Table of densities of states near the Fermi level for crystals that contain lead

For 12 crystals that contain lead, I calculated the densities of states near the Fermi level with LDA as implemented in GPAW. The results are collected in the following table. Prior to these calculations, the crystal structures were relaxed with PBEsol. Unlike the other columns, the mean atomic mass was not calculated but obtained from the formula.

| crystal | structure | mean atomic mass (u) | DOS within 0.2 eV of the Fermi level (states/eV per atom) |
|---|---|---|---|
| ZnPb2Te2S | P-3m1 | 127.8 | 0.038 |
| Si5Pb | P3m1 | 57.9 | 0.177 |
| GeSnPb2 | R3m | 151.4 | 0.207 |
| ZnPbB4 | Pmmm | 52.6 | 0.254 |
| AgPbAs | P4_2/mmc | 130.0 | 0.255 |
| BaAg2Pb | R-3m | 140.1 | 0.315 |
| AuHgPbAs2 | Cm | 150.9 | 0.332 |
| ZrNbPb2O6 | P4/mmm | 69.5 | 0.384 |
| ZnPbTe2 | I4/mcm | 131.9 | 0.509 |
| Rh4PbAs | R-3m | 115.6 | 0.633 |
| NiCu2PbS4 | I-4 | 65.2 | 0.672 |
| Sc4CdPb | P-6m2 | 83.2 | 1.420 |

The mean atomic masses show no clear dependence on the densities of states near the Fermi level in this table.